**The formation energy and density of crystals that contain antimony**

Using r2SCAN calculations run in VASP 6.6.1, the formation energy and density were determined for 11 crystals that contain antimony. The results are shown below.

```
crystal              formation energy (eV/atom)  density (g/cm³)
K6NbSbSe8 (R3)                            -1.18            3.445
Al3SbAs2 (C222)                           -0.48            3.909
Al5In3Sb3As2P3 (Pm)                       -0.39            4.317
Ga2In2SbAs3 (R3m)                         -0.31            5.462
Al3Ga3Sb4As2 (Pmm2)                       -0.31            4.749
Al3In5Sb5P3 (Pm)                          -0.28            4.826
Al2GaInSb4 (P1)                           -0.23            4.905
Al2Ga3InSb6 (P3m1)                        -0.22            5.096
NaCu4Sb2 (R-3m)                           -0.13            6.556
Ga2BiSb (P-4m2)                           -0.12            6.415
GaBSbAs (R3m)                             -0.02            5.609
```

Sorting the crystals by formation energy reveals a general tendency for the density to be higher where the formation energy is higher. The trend does not hold for every pair. For Al2GaInSb4 the formation energy is -0.23 eV/atom, higher than the -0.31 eV/atom of Ga2In2SbAs3, but the density of Al2GaInSb4 is 4.905 g/cm³, which is lower than the 5.462 g/cm³ found for Ga2In2SbAs3.